We calculated the ionisation energy and mean nearest-neighbour distance of 7 films with (11-20) faces with PBE in the unnamed plane-wave code, and the table summarizes the results.

| crystal | crystal structure | film | ionisation energy (eV) | mean nearest-neighbour distance (Å) |
|---|---|---|---|---|
| BN(11-20) | wurtzite | 12.8 Å | 6.705 | 1.53 |
| KNaY2F8(11-20) | – | 8 Å, Na at the surface | 7.933 | 2.24 |
| Al5As2P3(11-20) | R3m | 7.9 Å | 5.575 | 2.38 |
| CdPbSeS(11-20) | R3m | 8.5 Å | 5.286 | 2.59 |
| Cd5Te4Se(11-20) | R3m | 9.2 Å | 5.386 | 2.76 |
| MgCdTe2(11-20) | R3m | 13.9 Å | 5.544 | 2.80 |
| Cs4PBr(11-20) | R-3m | 15.6 Å | 1.936 | 3.49 |

- The ionisation energy and the mean nearest-neighbour distance tend to move in opposite directions here: a higher ionisation energy usually comes with a smaller mean nearest-neighbour distance.
- MgCdTe2(11-20) and CdPbSeS(11-20) go against this trend. MgCdTe2(11-20) has the higher ionisation energy of the two (5.544 eV against 5.286 eV), yet its mean nearest-neighbour distance (2.80 Å) is larger than that of CdPbSeS(11-20) (2.59 Å).
- The ionisation energy is highest for KNaY2F8(11-20) (7.933 eV) and lowest for Cs4PBr(11-20) (1.936 eV).